Data set of minimum direct gaps for crystals that contain potassium

For 7 crystals that contain potassium, the table reports the minimum direct gaps. These are calculated values: VASP 6.6.1 was used with r2SCAN+rVV10 throughout. The calculations use structures that had first been relaxed with PBE. The mean atomic mass in the table is not a result of the calculations. It follows directly from the chemical formula.

| crystal | structure | mean atomic mass (u) | minimum direct gap (eV) |
|---|---|---|---|
| KSbN2O8 | R-3 | 26.41 | 2.69 |
| K2TaNbO6 | R3m | 44.80 | 2.65 |
| KSbS2 | C2/c | 56.24 | 1.90 |
| KLaTi2O6 | I-42m | 36.97 | 2.27 |
| KLiH2O2 | Pm | 13.34 | 3.42 |
| K4P3Br3 | Cm | 48.90 | 2.12 |
| K3Bi | P6_3/mmc | 81.57 | 0.36 |

Of all crystals in the table, KLiH2O2 has the largest minimum direct gap (3.42 eV) and K3Bi the smallest (0.36 eV). As a general tendency, the mean atomic mass is lower where the minimum direct gap is larger.

Compare K2TaNbO6 with KLaTi2O6. Although K2TaNbO6 has the larger minimum direct gap (2.65 eV, against 2.27 eV for KLaTi2O6), its mean atomic mass of 44.80 u is higher than the 36.97 u of KLaTi2O6. If the table is split into the 4 crystals that contain oxygen and the rest, the mean minimum direct gap is 2.76 eV for the first group and 1.46 eV for the second.